# Point defects in crystals that contain tin: maximum shift of a host atom, density of states near the Fermi level and defect formation energy

The table lists the maximum shift of a host atom, density of states near the Fermi level and defect formation energy of 8 point defects in crystals that contain tin, calculated with PBEsol in the unnamed code.

```
crystal    crystal structure                                                       defect  max. shift of a host atom (Å)  DOS within 0.4 eV of the Fermi level (states/eV per atom)  defect formation energy (eV)
Ir3SnO8                 P2/m                             N interstitial, cell of 25 atoms                          0.730                                                       0.35                         3.839
Ge7Sn                    R3m            Sn-on-Ge antisite (site 6 of 7), cell of 32 atoms                          0.124                                                       0.08                         0.210
GeSn2Te4                C2/m                            Kr interstitial, cell of 36 atoms                          3.153                                                       0.43                         2.243
BaCdSnH2                P3m1                          Sn-on-Cd antisite, cell of 40 atoms                          0.272                                                       0.13                         0.593
Si5Ge5SnC                 Pm                            Cu interstitial, cell of 25 atoms                          1.479                                                       0.15                         0.169
CoSn2                 I4/mcm                            Sn interstitial, cell of 25 atoms                          1.081                                                       0.51                         5.469
Sn4S5                   I4/m                    S vacancy (5-fold site), cell of 35 atoms                          0.265                                                       0.34                         0.948
Si2Ge3Sn                P3m1  Sn-on-Ge antisite (next to 1 Si and 3 Sn), cell of 24 atoms                          0.181                                                       0.12                         0.616
```

The maximum shift of a host atom of the Kr interstitial in GeSn2Te4, 3.153 Å, is the maximum of the set. The minimum, 0.124 Å, belongs to the Sn-on-Ge antisite in Ge7Sn. Crystals with a larger maximum shift of a host atom tend to have a higher density of states near the Fermi level. The Cu interstitial in Si5Ge5SnC deviates from this trend: its maximum shift of a host atom (1.479 Å) exceeds that of the N interstitial in Ir3SnO8 (0.730 Å), yet its density of states near the Fermi level (0.15 states/eV per atom) is lower than that of the N interstitial in Ir3SnO8 (0.35 states/eV per atom).